Crystals that contain carbon: calculated mean nearest-neighbour distance and density

For 7 crystals that contain carbon, the table reports mean nearest-neighbour distance and density as obtained from calculations with PBEsol. These calculations were carried out in VASP. The mean atomic mass is not a calculated result. It follows directly from the chemical formula.

\begin{tabular}{lrrrr}
\hline
crystal & structure & mean nearest-neighbour distance (Å) & density (g/cm³) & mean atomic mass (u) \\
\hline
SiC & Cc & 1.75 & 3.08 & 20.0 \\
Sc3ZrB2C4 & Amm2 & 1.78 & 4.24 & 29.6 \\
MoSiC2 & P6\_3mc & 1.93 & 5.35 & 37.0 \\
SiGe5SnC5 & Pm & 1.93 & 5.68 & 47.5 \\
Si3Pb2C5 & R3m & 1.97 & 7.02 & 55.9 \\
TiC & zinc blende & 2.03 & 3.86 & 29.9 \\
GaIn3Tl4C6 & Pm & 2.19 & 8.91 & 93.1 \\
\hline
\end{tabular}

Where the density is higher, the mean atomic mass is usually higher as well. One exception concerns Sc3ZrB2C4 and TiC. Of the two, Sc3ZrB2C4 has the higher density, at 4.24 g/cm³ compared with 3.86 g/cm³. Its mean atomic mass of 29.6 u is nevertheless lower than the 29.9 u found for TiC. TiC is less dense than Sc3ZrB2C4 despite its heavier atoms. The explanation lies entirely in atomic volume. The volume per atom is 12.9 Å³ for TiC and 11.6 Å³ for Sc3ZrB2C4.